### Calculated band gap and lattice parameter b of crystals of space group Pna2_1

The table lists the band gap and lattice parameter b of 8 crystals of space group Pna2_1, calculated with PBE+D3(BJ) in SIESTA.

| crystal | band gap (eV) | b (Å) |
|---|---|---|
| MgSiSb2 | 0.826 | 8.99 |
| MgSiAs2 | 1.559 | 8.34 |
| MgSiP2 | 1.825 | 8.05 |
| RbAlO2 | 3.870 | 7.98 |
| MgGeN2 | 2.625 | 6.67 |
| MgSiN2 | 4.176 | 6.50 |
| ZnGeN2 | 1.855 | 6.47 |
| ZnSiN2 | 3.699 | 6.26 |

The largest band gap in the table belongs to MgSiN2 (4.176 eV), the smallest to MgSiSb2 (0.826 eV). Crystals with a larger lattice parameter b tend to have a smaller band gap. RbAlO2 and ZnGeN2 depart from this. RbAlO2 has the larger lattice parameter b (7.98 Å against 6.47 Å), yet its band gap is larger (3.870 eV against 1.855 eV). MgSiN2 and ZnSiN2 form a further exception. Although MgSiN2 has a larger lattice parameter b (6.50 Å, compared with 6.26 Å for ZnSiN2), its band gap is larger: 4.176 eV, compared with 3.699 eV. MgSiP2 and RbAlO2 have nearly the same lattice parameter b, 8.05 Å and 7.98 Å, but clearly different band gaps, 1.825 eV and 3.870 eV. The 4 crystals that contain nitrogen have a mean band gap of 3.089 eV, against 2.020 eV for the others.